# Change in volume per atom, distance to the site's neighbours, substitution energy and density of states near the Fermi level of point defects in crystals that contain nitrogen

The rows hold 9 point defects in crystals that contain nitrogen. Their change in volume per atom, distance to the site's neighbours, substitution energy and density of states near the Fermi level are calculated values, obtained with PBEsol in the unnamed plane-wave code.

\begin{tabular}{lrrrrrr}
\hline
crystal & crystal structure & defect & change in volume (\%) & mean distance to neighbours (Å) & substitution energy (eV) & DOS within 0.4 eV of the Fermi level (states/eV per atom) \\
\hline
WN & WC type & Ni-doped, cell of 36 atoms & -0.49 & 2.264 & -1.04 & 0.4 \\
TaNbN2 & P-6m2 & Hf-doped, cell of 36 atoms & 0.44 & 2.229 & -1.03 & 0.2 \\
NbMoN2 & P-6m2 & Mn-doped, cell of 36 atoms & -0.23 & 2.215 & -0.56 & 0.4 \\
HfTi3CN3 & R3m & Zr-doped, cell of 32 atoms & 0.19 & 2.226 & 0.02 & 0.3 \\
TiTaCN & R3m & Nb-doped, cell of 28 atoms & 0.01 & 2.204 & 0.04 & 0.3 \\
Ti2InN & P6\_3/mmc & Hf-doped, cell of 32 atoms & 1.22 & 2.169 & 0.34 & 0.5 \\
Ti5Ge3N & P6\_3/mcm & C-doped, cell of 36 atoms & 0.40 & 2.140 & 1.97 & 0.6 \\
CrMo3N4 & P-3m1 & In-doped, cell of 32 atoms & 3.04 & 2.214 & 3.98 & 0.5 \\
NbN & WC type & Cd-doped, cell of 36 atoms & 0.90 & 2.367 & 5.11 & 0.2 \\
\hline
\end{tabular}

Cd-doped NbN has the largest distance to the site's neighbours in the table, 2.367 Å. C-doped Ti5Ge3N has the smallest distance to the site's neighbours, 2.140 Å. Distance to the site's neighbours and density of states near the Fermi level run in opposite directions, as a rule. A larger distance to the site's neighbours mostly comes with a lower density of states near the Fermi level. One exception is Ni-doped WN. Its distance to the site's neighbours is larger than that of Zr-doped HfTi3CN3, 2.264 Å against 2.226 Å. Yet its density of states near the Fermi level is higher, 0.4 states/eV per atom against 0.3 states/eV per atom. The 4 crystals that contain titanium have a mean distance to the site's neighbours of 2.185 Å. The others average 2.258 Å. Neutral defects only. Each energy assumes atoms are exchanged with the pure elements.